For 6 films with (110) faces, the density of states near the Fermi level and maximum atomic spin moment listed here were calculated with PW91, using FLEUR. The crystal structures had been relaxed with PBEsol before these calculations.

\begin{tabular}{lrrrr}
\hline
crystal & crystal structure & film & DOS within 0.2 eV of the Fermi level (states/eV per atom) & max. spin moment of an atom (μB) \\
\hline
Fe2PdPt(110) & Pmmm & 8.7 Å & 0.9 & 3.04 \\
FeNi(110) & P4/mmm & 3.5 Å & 1.0 & 2.86 \\
FeRh(110) & CsCl type & 10.5 Å & 0.9 & 3.21 \\
FeCo(110) & Cmme & 9.1 Å & 1.0 & 2.69 \\
ZrCrN2(110) & P4/mmm & 8.8 Å & 0.3 & 2.63 \\
Fe2CoNi(110) & P4/mmm & 8.1 Å & 0.8 & 2.90 \\
\hline
\end{tabular}

With 3.21 μB, FeRh(110) has the largest maximum atomic spin moment in the table, and ZrCrN2(110) has the smallest, at 2.63 μB. Judging from this table, the density of states near the Fermi level says little about the maximum atomic spin moment.